### Calculated values of outward shift of the neighbours, maximum gap near the Fermi level, defect formation energy and maximum shift of a host atom for point defects in crystals that contain silicon

Calculations with PBE in GPAW supply the outward shift of the neighbours, maximum gap near the Fermi level, defect formation energy and maximum shift of a host atom of 8 point defects in crystals that contain silicon, and the table collects the results.

```
crystal  crystal structure                                             defect  mean outward shift of neighbours (Å)  max. gap near the Fermi level (eV)  defect formation energy (eV)  max. shift of a host atom (Å)
SiGeO4              C222_1          O vacancy (site 2 of 2), cell of 23 atoms                                  -0.3                               4.282                         3.755                          0.574
TiSiC2                 R3m                 C-on-Si antisite, cell of 28 atoms                                  -0.3                               1.111                         4.265                          0.254
Si2SnC3               P3m1   C-on-Si antisite (site 2 of 2), cell of 24 atoms                                  -0.2                               0.626                         4.704                          0.225
SiC            zinc blende                 C-on-Si antisite, cell of 54 atoms                                  -0.2                               1.365                         3.110                          0.201
SiGe4                 C2/m  Si-on-Ge antisite (site 3 of 4), cell of 30 atoms                                   0.0                               0.296                         0.059                          0.047
Si3Ge                 P3m1                Si-on-Ge antisite, cell of 36 atoms                                   0.0                               0.435                        -0.136                          0.047
Si7Ge                   Cm                Si-on-Ge antisite, cell of 32 atoms                                   0.0                               0.419                         0.145                          0.046
SiGe                    Cm  Ge-on-Si antisite (site 2 of 6), cell of 36 atoms                                   0.0                               0.509                        -0.051                          0.045
```

Crystals with a larger outward shift of the neighbours tend to have a smaller maximum gap near the Fermi level, although this is a tendency rather than a strict rule. A counterexample is provided by the C-on-Si antisite in SiC, whose outward shift of the neighbours of -0.2 Å is larger than the -0.3 Å of the C-on-Si antisite in TiSiC2, while its maximum gap near the Fermi level (1.365 eV) is nevertheless larger than the 1.111 eV of the C-on-Si antisite in TiSiC2. Of all the crystals in the table, the O vacancy in SiGeO4 has the largest maximum gap near the Fermi level, at 4.282 eV, whereas the Si-on-Ge antisite in SiGe4 has the smallest maximum gap near the Fermi level, at 0.296 eV. These are neutral defects, and their energies are stated for the exchange of atoms with the pure elements.